This entry lists 8 crystals of two elements together with their volumes per atom, which I obtained from PBEsol calculations in VASP 6.6.1. Unlike the other columns, the mean atomic mass needs no calculation, since the formula fixes it.

| crystal | mean atomic mass (u) | volume per atom (Å³) |
|---|---|---|
| Be3Al (P-6m2) | 13.5 | 10.815 |
| TiAl2 (I4_1/amd) | 33.9 | 15.558 |
| Si7Ge9 (Pm) | 53.1 | 21.441 |
| CrGe (NiAs type) | 62.3 | 13.144 |
| ZrAs2 (Pnma) | 80.4 | 18.655 |
| Nb3As (Pm-3n) | 88.4 | 16.391 |
| Cu2Pt (P-3m1) | 107.4 | 12.844 |
| Ta3Ni (Cu3Au type) | 150.4 | 16.010 |

The volume per atom and the mean atomic mass appear unrelated here. The volume per atom ranges from 10.815 Å³ for Be3Al to 21.441 Å³ for Si7Ge9.